Table of band gap, effective electron mass and birefringence: crystals that contain germanium

The table below lists the band gap, effective electron mass and birefringence of 16 crystals that contain germanium, as calculated with PBE in Quantum ESPRESSO.

\begin{tabular}{lrrr}
\hline
crystal & band gap (eV) & electron mass (mₑ) & birefringence, extraordinary less ordinary index \\
\hline
SiGeC4N8 (P-43m) & 4.40 & 1.161 & 0.000 \\
ZrPtGe (half-Heusler) & 1.19 & 1.122 & 0.000 \\
SiGeS4 (I-4) & 2.35 & 1.109 & 0.062 \\
CsRbGeF6 (F-43m) & 5.98 & 0.678 & 0.000 \\
Rb2GeF6 (P-3m1) & 5.78 & 0.657 & -0.018 \\
LiGeBO4 (I-4) & 4.52 & 0.600 & 0.016 \\
SiGeO4 (I-4) & 4.66 & 0.564 & 0.013 \\
TiPtGe (half-Heusler) & 0.87 & 0.560 & 0.000 \\
SiGeO4 (F-43m) & 4.10 & 0.480 & 0.000 \\
ZrSi4GeN8 (I-4) & 2.29 & 0.463 & 0.003 \\
MgGeN2 (R-3m) & 2.26 & 0.395 & -0.224 \\
GeSiC2 (P6\_3mc) & 1.84 & 0.380 & 0.073 \\
Si3Ge3N8 (P-6) & 3.02 & 0.362 & 0.018 \\
Ge2SiN4 (I-42d) & 2.37 & 0.290 & -0.011 \\
SiGe5N8 (I-4) & 1.99 & 0.240 & -0.005 \\
Ge3N4 (Fd-3m) & 1.90 & 0.181 & 0.000 \\
\hline
\end{tabular}

Knowing the effective electron mass of a crystal in this table tells us little about its birefringence. No crystal in the table exceeds GeSiC2 in birefringence, which reaches 0.073 there, and none falls below MgGeN2, at -0.224.

With PBE, calculated band gaps usually come out smaller than measured ones. Calculations of this kind do not show whether all of these crystals can actually be made, and some of them exist only on paper.